Listed: 8 crystals of space group P4/mmm, with their elastic constant C33, minimum optical phonon frequency and transverse speed of sound from SevenNet-l3i5 calculations in SevenNet.

\begin{tabular}{lrrr}
\hline
crystal & C33 (GPa) & min. optical phonon at Γ (cm⁻¹) & transverse speed of sound (km/s) \\
\hline
NiRuGe2 & 169 & 93 & 1.50 \\
Ba2NbFeO6 & 193 & -119 & 3.65 \\
Ba2HfPbO6 & 237 & 70 & 3.10 \\
Ti2MnRu & 249 & 137 & 2.07 \\
KLaSn2O6 & 280 & 39 & 3.64 \\
TaNb4Mo5 & 287 & 44 & 2.09 \\
TaCo2Cu & 294 & 110 & 2.38 \\
RbKNb2O6 & 370 & -241 & 4.59 \\
\hline
\end{tabular}

Range of the minimum optical phonon frequency: from -241 cm⁻¹ for RbKNb2O6 to 137 cm⁻¹ for Ti2MnRu. The transverse speed of sound tends to be lower where the minimum optical phonon frequency is higher. Counterexample: Ba2HfPbO6 and TaNb4Mo5. Minimum optical phonon frequency: 70 cm⁻¹ and 44 cm⁻¹. Transverse speed of sound: 3.10 km/s and 2.09 km/s. So Ba2HfPbO6 has the higher minimum optical phonon frequency and yet the higher transverse speed of sound. Average minimum optical phonon frequency of the 3 crystals that contain niobium: -105 cm⁻¹. Of the others: 90 cm⁻¹.

Negative entries in the phonon table denote imaginary frequencies. Their presence shows that the structure is not stable in this form.